## Computed work function and density of states near the Fermi level of some films that contain tantalum

Calculations with PBE in SIESTA give the work function and density of states near the Fermi level of the 8 films that contain tantalum collected in the table. The geometries were not relaxed with the method used here but beforehand with LDA.

```
crystal	crystal structure	film	work function (eV)	DOS within 0.2 eV of the Fermi level (states/eV per atom)
TiTaWMo(010)	Cmm2	6.8 Å	4.42	1.228
TiTaNbMo3(010)	Cmm2	6.8 Å	4.31	1.174
Ta2Ni(101)	I4/mcm	7.5 Å	3.78	1.107
TaRe(100)	Cmmm	7.9 Å	3.51	1.033
TiTa3C3(11-20)	R3m	6.1 Å	3.41	0.641
TaNbW2O8(010)	Cmmm	3.5 Å	4.72	0.512
Ta2NbAl9(100)	C2/m	13.6 Å	4.10	0.396
TaGeC2(10-10)	P6_3mc	8.4 Å	4.08	0.301
```

The density of states near the Fermi level ranges from 0.301 states/eV per atom for TaGeC2(10-10) to 1.228 states/eV per atom for TiTaWMo(010). Knowing the density of states near the Fermi level of a crystal in this table tells us little about its work function. The mean density of states near the Fermi level is 1.014 states/eV per atom for the 3 crystals that contain titanium and 0.670 states/eV per atom for the rest of the table.